Below you will find 7 films that contain silicon, each with its ionisation energy, electron affinity and minimum direct gap as calculated in CP2K with revPBE+D3(BJ). The structures were not relaxed with the same method. That step had been done with PBEsol beforehand.

```
crystal,crystal structure,film,ionisation energy (eV),electron affinity (eV),minimum direct gap (eV)
SiO2(10-10),P3_221,11.4 Å,7.2,4.579,2.650
SiGeSn(010),Cm,"6.2 Å, H-capped",4.8,3.217,1.614
SiSn(100),Imm2,"8.4 Å, H-capped",4.4,3.197,1.201
ZnSiN2(11-20),P3m1,7.6 Å,5.1,3.915,1.152
SiGeO4(100),Pmn2_1,8.3 Å,6.8,5.772,1.021
Si2GeC(100),Pmn2_1,8.5 Å,4.7,4.328,0.758
CaMgSi(010),Pnma,8.8 Å,3.4,3.077,0.433
```

The electron affinity is largest for SiGeO4(100) (5.772 eV) and smallest for CaMgSi(010) (3.077 eV). There is a tendency for a higher ionisation energy to go with a larger electron affinity. It is a tendency, not a strict rule. An example that does not fit is SiO2(10-10), whose ionisation energy of 7.2 eV is higher than the 6.8 eV of SiGeO4(100), while its electron affinity, at 4.579 eV, is smaller than the 5.772 eV of SiGeO4(100).